## Listing of density and volume per atom for crystals that contain arsenic

We calculate density and volume per atom for 13 crystals that contain arsenic with PET-OMat-S, using UPET, and list them below.

| crystal | density (g/cm³) | volume per atom (Å³) |
|---|---|---|
| Hg2AsCl (R3m) | 6.592 | 32.2 |
| In5As4P (Imm2) | 5.182 | 29.0 |
| In5As4P (Cm) | 5.182 | 29.0 |
| Ga2BiAs (P3m1) | 6.126 | 28.7 |
| LaInAs (I4_1md) | 6.381 | 28.5 |
| AlIn4As5 (I-4) | 5.059 | 28.3 |
| AlGa3Sb2As2 (Cm) | 4.842 | 27.0 |
| TaGaCd2As4 (Pmm2) | 5.964 | 27.0 |
| Sr2LaTaAs4 (C2/m) | 6.175 | 26.7 |
| Al3Ga3As4P2 (P3m1) | 3.975 | 22.7 |
| Al6AsP5 (Cm) | 2.546 | 21.3 |
| Ga2AsN (P3m1) | 5.469 | 17.3 |
| CoAs (Pnma) | 8.268 | 13.4 |

Of all entries, Al6AsP5 shows the lowest density, 2.546 g/cm³, and CoAs the highest density, 8.268 g/cm³. Knowing the volume per atom of a crystal here says little about its density.

Density equals the mean atomic mass divided by the volume per atom. With mass in u and volume in Å³, multiplying by 1.6605 gives g/cm³. Splitting the table gives a mean density of 4.106 g/cm³ for the 4 crystals that contain aluminium and 6.149 g/cm³ for the rest.